# Computed distance to the site's neighbours and change in volume per atom for point defects in crystals that contain aluminium

For 10 point defects in crystals that contain aluminium, the distance to the site's neighbours and change in volume per atom come from calculations with PBEsol in Quantum ESPRESSO. The table collects them.

| crystal | crystal structure | defect | mean distance to neighbours (Å) | change in volume (%) |
|---|---|---|---|---|
| Al3In2As5 | R3m | 16.7% Ge | 2.4867 | 0.928 |
| ScAl3N4 | Pm | 25% Si | 2.4344 | 18.961 |
| Al2Cu | antifluorite | Fe-doped, cell of 24 atoms | 2.4184 | -0.258 |
| ScAl2GaO6 | Imm2 | P-doped, cell of 40 atoms | 2.3093 | 4.864 |
| AlInCu2O4 | P-3m1 | Cd-doped, cell of 32 atoms | 2.1052 | 1.940 |
| AlGa5N6 | P3m1 | 16.7% O | 2.0322 | 2.772 |
| AlGaO3 | R3c | Ge-doped, cell of 40 atoms | 2.0269 | 2.214 |
| Al4PN3 | P3m1 | 8.33% C | 1.9512 | -0.024 |
| ZnAl2O4 | spinel | 12.5% Si | 1.8243 | 1.294 |
| AlH3 | Pnnm | 16.7% Ge | 1.7671 | 4.333 |

The change in volume per atom does not follow the distance to the site's neighbours in any clear way here. Of all crystals in the table, Al3In2As5 with 16.7% Ge has the largest distance to the site's neighbours and AlH3 with 16.7% Ge the smallest. The distance to the site's neighbours of ScAl3N4 with 25% Si is 2.4344 Å, close to the 2.4184 Å of Fe-doped Al2Cu. The change in volume per atom, however, is 18.961 % for ScAl3N4 with 25% Si and -0.258 % for Fe-doped Al2Cu.